**Computed band gap, electron affinity and ionisation energy of selected films that contain cadmium**

The table below gives the band gap, electron affinity and ionisation energy of 6 films that contain cadmium, calculated with LDA in Quantum ESPRESSO. Structural relaxation was done beforehand, with PBE.

\begin{tabular}{lrrrrr}
\hline
crystal & crystal structure & film & band gap (eV) & electron affinity (eV) & ionisation energy (eV) \\
\hline
CdS(11-20) & wurtzite & 8.4 Å & 1.6 & 4.70 & 6.337 \\
ZnCd2Te2S(010) & Cm & 8.8 Å & 1.4 & 4.32 & 5.739 \\
Cd2SeS(11-20) & R3m & 4.3 Å & 1.9 & 4.25 & 6.101 \\
CdTe(10-10) & wurtzite & 16.2 Å & 0.9 & 4.61 & 5.497 \\
Zn4CdTe2S3(11-20) & R3m & 8.3 Å & 1.5 & 4.23 & 5.764 \\
Cd2TeSe(110) & – & 9 Å, Te at the surface & 1.0 & 4.40 & 5.439 \\
\hline
\end{tabular}

On the whole, the ionisation energy and the band gap rise together: a higher ionisation energy mostly goes with a larger band gap. Compare CdS(11-20) with Cd2SeS(11-20): the ionisation energy is 6.337 eV for CdS(11-20) and 6.101 eV for Cd2SeS(11-20), so CdS(11-20) has the higher ionisation energy. Its band gap, however, is smaller, 1.6 eV against 1.9 eV. Among these crystals, Cd2SeS(11-20) has the largest band gap (1.9 eV) and CdTe(10-10) the smallest (0.9 eV).